Computed minimum direct gap, mean nearest-neighbour distance and ionisation energy, films that contain potassium

Given: the minimum direct gap, mean nearest-neighbour distance and ionisation energy of 9 films that contain potassium, as calculated with PBEsol in Quantum ESPRESSO.

```
crystal          crystal structure                    film  minimum direct gap (eV)  mean nearest-neighbour distance (Å)  ionisation energy (eV)
KClO3(010)                  P2_1/m                  11.2 Å                     5.09                                1.741                   6.757
K2GeF6(10-10)                P-3m1                  14.6 Å                     6.01                                2.029                   7.359
KSnAs(10-10)                P6_3mc                   7.1 Å                     0.66                                2.845                   3.212
K3Na2Cl5(010)                 Immm                   6.1 Å                     4.97                                2.906                   6.340
K5Br2Cl3(11-20)               R-3m                   4.5 Å                     4.37                                2.984                   5.877
KTlBr2(11-20)                P-3m1                   6.8 Å                     2.88                                3.153                   5.410
CsKBr2(11-20)                P-3m1                   7.1 Å                     3.91                                3.223                   5.439
CsKS(110)             half-Heusler                  13.7 Å                     1.87                                3.243                   3.259
RbK2Br3(001)                     –  10 Å, K at the surface                     4.25                                3.314                   6.029
```

Crystals with a higher ionisation energy mostly have a larger minimum direct gap. RbK2Br3(001) and K5Br2Cl3(11-20) go against it. Although the ionisation energy of RbK2Br3(001) (6.029 eV) is higher than that of K5Br2Cl3(11-20) (5.877 eV), its minimum direct gap (4.25 eV) is smaller than the 4.37 eV of K5Br2Cl3(11-20). Those that contain chlorine, 3 in all, average 4.81 eV in minimum direct gap. The remaining crystals average 3.26 eV.